Crystals that contain scandium: band gaps

Here we have 10 crystals that contain scandium, and the table gives their band gaps as we calculate them with WC in FLEUR. We don't relax the structures in these runs. That step uses PBEsol, a different method, and happens first. Unlike the other columns, the mean atomic mass follows from the formula rather than from the calculations. The band gaps we calculate with WC are usually smaller than the measured ones.

\begin{tabular}{lrrr}
\hline
crystal & structure & band gap (eV) & mean atomic mass (u) \\
\hline
La3ScO6 & R3 & 3.965 & 56 \\
ScTaO4 & P-4m2 & 2.565 & 48 \\
YSc3AlInN6 & Pmm2 & 0.761 & 37 \\
ScAlN2 & R-3m & 0.701 & 25 \\
Sc4Te3Se3 & C2 & 0.668 & 80 \\
YSc2InN4 & R-3m & 0.663 & 44 \\
YSc3Ga3N7 & R3m & 0.638 & 38 \\
Sc4CuAg3 & Im-3m & 0.000 & 71 \\
ScAlAu2 & Heusler & 0.000 & 116 \\
Sc2CN & P4/mmm & 0.000 & 29 \\
\hline
\end{tabular}

Sorting by band gap doesn't sort the crystals by mean atomic mass in any clear way.